The table lists distance to the site's neighbours, density of states near the Fermi level and substitution energy for 11 point defects in crystals that contain tantalum. All values were calculated at the rev-vdW-DF2 level with CP2K 2026.2.

| crystal | crystal structure | defect | mean distance to neighbours (Å) | DOS within 0.4 eV of the Fermi level (states/eV per atom) | substitution energy (eV) |
|---|---|---|---|---|---|
| HfTaTe4 | P-3m1 | Bi-doped, cell of 24 atoms | 3.041 | 0.49 | 3.5 |
| TaMoS4 | P-6m2 | As-doped, cell of 24 atoms | 2.648 | 0.37 | 2.5 |
| TaTeSe | P-6m2 | Bi-doped, cell of 24 atoms | 3.075 | 0.67 | 2.3 |
| TaWTe4 | P-6m2 | Sb-doped, cell of 24 atoms | 2.968 | 0.62 | 1.8 |
| HfTaC2 | R-3m | W-doped, cell of 28 atoms | 2.227 | 0.28 | 1.6 |
| TaNb3N4 | P-6m2 | W-doped, cell of 32 atoms | 2.193 | 0.09 | 1.5 |
| TaSnSe4 | P-3m1 | Sb-doped, cell of 24 atoms | 2.816 | 0.24 | 1.3 |
| TaWSe2S2 | P3m1 | Cl-doped, cell of 24 atoms | 2.514 | 0.43 | 0.9 |
| TaSn2Se4S2 | P3m1 | N-doped, cell of 36 atoms | 2.036 | 0.30 | 0.6 |
| TaMoSe2S2 | R3m | Cl-doped, cell of 24 atoms | 2.508 | 0.48 | 0.2 |
| TaMoSe4 | P-6m2 | Nb-doped, cell of 24 atoms | 2.606 | 0.37 | -0.1 |

A larger distance to the site's neighbours mostly goes with a higher density of states near the Fermi level here. Compare Sb-doped TaSnSe4 (distance to the site's neighbours 2.816 Å, density of states near the Fermi level 0.24 states/eV per atom) with Cl-doped TaMoSe2S2 (distance to the site's neighbours 2.508 Å, density of states near the Fermi level 0.48 states/eV per atom). Here the crystal with the larger distance to the site's neighbours has the lower density of states near the Fermi level.

Bi-doped TaTeSe has the highest density of states near the Fermi level here (0.67 states/eV per atom). W-doped TaNb3N4 has the lowest (0.09 states/eV per atom). The mean density of states near the Fermi level is 0.59 states/eV per atom for the 3 crystals that contain tellurium. It is 0.32 states/eV per atom for all other entries.

These are neutral defects. Atoms removed or added are exchanged with the pure elements.